The following table reports calculated maximum shift of a host atom and defect formation energy for 8 point defects in crystals that contain oxygen, obtained with SevenNet-0 in SevenNet.

| crystal | crystal structure | defect | max. shift of a host atom (Å) | defect formation energy (eV) |
|---|---|---|---|---|
| ZrHf3O8 | I-42m | Zr interstitial, cell of 25 atoms | 0.439 | 4.7 |
| AlGaIn2O6 | P-6m2 | H interstitial, cell of 31 atoms | 0.412 | 0.9 |
| MgZnSiO4 | Imma | Si-on-Mg antisite, cell of 28 atoms | 0.466 | 4.1 |
| Ag5Pb2O6 | P-31m | Ag vacancy (6-fold site), cell of 25 atoms | 0.130 | 0.5 |
| Sr3Ir2O7 | Ccce | Ir vacancy, cell of 47 atoms | 0.678 | 0.2 |
| CaZrNb2O8 | C2 | O vacancy (site 1 of 4), cell of 23 atoms | 0.387 | 5.4 |
| Ta2O5 | Cmmm | H interstitial, cell of 29 atoms | 0.421 | 0.1 |
| ZrTi3O8 | Cm | O vacancy (site 7 of 8), cell of 35 atoms | 0.500 | 4.6 |

Among the crystals considered, the Ir vacancy in Sr3Ir2O7 has the largest maximum shift of a host atom (0.678 Å), whereas the Ag vacancy in Ag5Pb2O6 has the smallest maximum shift of a host atom (0.130 Å). No systematic correlation between the maximum shift of a host atom and the defect formation energy is apparent in these data. Only neutral defects are considered here, and the energies assume that atoms are exchanged with the pure elements.